# Calculated band gap and formation energy of crystals that contain fluorine

For this exercise we took 17 crystals that contain fluorine and calculated their band gap and formation energy with PBEsol, using VASP. The results are in the table. It is common for PBEsol to give band gaps smaller than those found by measurement.

| crystal | structure | band gap (eV) | formation energy (eV/atom) |
|---|---|---|---|
| AgHg2F3 | P-3m1 | 0.0 | -0.8958 |
| BaAgF6 | R-3m | 0.0 | -2.0589 |
| Tl4AsF | R-3m | 0.0 | -0.4228 |
| SbO2F | P4_2/mmc | 0.0 | -1.4406 |
| Hf2Te2H3F | Fmmm | 0.0 | -0.6308 |
| FeCuF4 | Cmmm | 0.0 | -1.7595 |
| Bi4N3F3 | C2/m | 0.0 | -0.6378 |
| Li4CuAsF3 | P6/mmm | 0.0 | -1.6486 |
| KPdF3 | cubic perovskite | 0.0 | -1.8433 |
| La4H2N3F | P2/m | 0.9 | -1.5848 |
| RbBr2F | P4/mmm | 1.5 | -1.4749 |
| Al2TlAgF8 | I4/mmm | 3.0 | -2.7921 |
| SnPbF4 | R-3m | 3.2 | -2.2807 |
| NaAsF4 | Pmn2_1 | 3.8 | -2.2365 |
| PbF2 | fluorite | 4.3 | -2.3621 |
| CaZnF4 | Cmmm | 4.8 | -3.0815 |
| Na3Li2F5 | I4/mmm | 6.4 | -2.7752 |

The highest formation energy in the table belonged to Tl4AsF, with -0.4228 eV/atom, and the lowest to CaZnF4, with -3.0815 eV/atom. Next we compared the formation energy with the band gap. Crystals with a higher formation energy mostly had a smaller band gap, though not in every case. The trend did not hold for every pair. RbBr2F had the higher formation energy (-1.4749 eV/atom against -2.0589 eV/atom), yet its band gap (1.5 eV) was larger than that of BaAgF6 (0.0 eV). We compared Al2TlAgF8 and Na3Li2F5, which had nearly the same formation energy: -2.7921 eV/atom and -2.7752 eV/atom. Their band gap came out clearly different, at 3.0 eV and 6.4 eV.